## Crystals of space group C2: density and band gap

Below are PBEsol results for 10 crystals of space group C2. The calculations were run in VASP 6.6.1 and give the density and band gap of each crystal.

```
crystal	density (g/cm³)	band gap (eV)
Ga2Cd4AgAuO8	7.1	0.0
CrSiPb	8.5	0.0
Ge7Pb5	8.5	0.0
Ga2In4SbAs5	5.5	0.0
Au5Sn	17.1	0.0
Zr2Hf2TaNbN6	11.1	0.0
Al2Ga4As3P3	4.2	1.3
Sc3Ga2InN6	6.0	1.6
TiO2	1.8	3.6
HfTiSi6O16	2.6	4.5
```

Of all crystals listed, Au5Sn has the highest density (17.1 g/cm³). TiO2 has the lowest density (1.8 g/cm³). Crystals with a larger band gap tend to have a lower density. The trend is not strict. Compare Sc3Ga2InN6 with Ga2In4SbAs5. The band gap is 1.6 eV for Sc3Ga2InN6 and 0.0 eV for Ga2In4SbAs5. The density, however, is 6.0 g/cm³ for Sc3Ga2InN6 and 5.5 g/cm³ for Ga2In4SbAs5, so that of Sc3Ga2InN6 is higher.